The elastic constant C44, formation energy and bulk modulus of crystals of space group P3m1 that contain tungsten

We collect here the elastic constant C44, formation energy and bulk modulus of 15 crystals of space group P3m1 that contain tungsten. SevenNet-0 calculations in SevenNet provide every value.

```
crystal,C44 (GPa),formation energy (eV/atom),bulk modulus (GPa)
WSiC2,8.65,0.089,229.70
AlWN2,22.93,-0.602,180.62
TiNb2Co8W,33.93,-0.202,212.98
NbW2CN2,50.84,-0.261,306.67
CrFe8W3,63.39,-0.112,257.82
TaWCN,67.36,-0.293,306.26
HfWC,68.14,-0.449,248.99
Fe8W3Mo,69.30,-0.137,282.65
ZrWN,69.46,-0.653,203.42
ZrWN2,73.72,-0.775,318.74
TiWC,74.84,-0.558,224.10
HfWN,75.67,-0.762,252.56
TiNbWN3,98.32,-0.921,297.83
TaWMoP3,101.53,-0.658,221.31
Nb2WCN2,104.83,-0.451,268.19
```

On the whole, the elastic constant C44 falls as the formation energy rises: where the formation energy is higher, the elastic constant C44 is mostly lower. Fe8W3Mo and AlWN2 run against this trend: Fe8W3Mo has the higher formation energy (-0.137 eV/atom against -0.602 eV/atom), yet its elastic constant C44 is higher, 69.30 GPa against 22.93 GPa. A mean formation energy of -0.590 eV/atom characterizes the 8 crystals that contain nitrogen, while the remaining crystals average -0.290 eV/atom.